Mean nearest-neighbour distance and work function for a set of films with (100) faces that contain gold

Calculations with PBE in the unnamed plane-wave code provided the mean nearest-neighbour distance and work function of 13 films with (100) faces that contain gold, which are summarized in the table below.

| crystal | crystal structure | film | mean nearest-neighbour distance (Å) | work function (eV) |
|---|---|---|---|---|
| InAu2Pd6Sb3(100) | – | 8 Å, Au at the surface | 2.7196 | 4.89 |
| LuZrAu4(100) | C2/m | 13.3 Å | 2.9236 | 4.84 |
| Au9HgSn2(100) | C2 | 13.2 Å | 2.8326 | 4.56 |
| InAu2Sb(100) | P2_1/m | 11.2 Å | 2.8200 | 4.50 |
| Al3Au4Sn(100) | – | 13 Å, Sn at the surface | 2.6319 | 4.32 |
| AlAu(100) | P2_1/m | 6.4 Å | 2.6065 | 4.26 |
| AuPdSn8(100) | C222 | 13.2 Å | 2.7753 | 4.16 |
| CuAuSn4Bi4(100) | C2 | 13.2 Å | 2.8253 | 4.08 |
| Al3Au4Pb(100) | – | 13 Å, Pb at the surface | 2.6429 | 3.98 |
| CuAuSn8(100) | C222 | 6.7 Å | 2.7788 | 3.92 |
| Al3TlAu4(100) | – | 13 Å, Tl at the surface | 2.6386 | 3.84 |
| Zr2Au(100) | I4/mmm | 5.0 Å | 2.8987 | 3.65 |
| Na2Au(100) | I4/mcm | 11.1 Å | 2.9467 | 2.51 |

In this table, the mean nearest-neighbour distance and the work function show no clear relation to each other.